**Crystals that contain oxygen: band gap and effective electron mass**

For 10 crystals that contain oxygen I calculated band gap and effective electron mass with PBE. The runs were done in VASP, and the results are in the table. The input structures are LDA-relaxed. The average atomic mass column is taken from the chemical formula, not computed.

```
crystal        structure  mean atomic mass (u)  band gap (eV)  electron mass (mₑ)
Ba2CaZr4PbO12     I4/mmm                  53.9          3.461                 0.5
MnCr2O4           I4_1md                  31.8          1.175                 1.2
Ba2GaInO4F2       I4/mmm                  56.1          1.580                 0.3
Al2GaInO6             R3                  33.5          3.394                 0.3
Sr2HfSnO6           I4/m                  56.8          4.569                 0.4
Ba2I2O              Ibam                 108.9          2.773                 0.5
LaTaO4            Cmc2_1                  64.0          3.381                 1.2
AlGaO3               R3c                  28.9          4.225                 0.3
Sc3GaO6               R3                  30.1          4.466                 1.8
HfSiSnO6              P2                  46.8          3.707                 0.8
```

Sorted by effective electron mass, the mean atomic mass values are scattered without a clear pattern.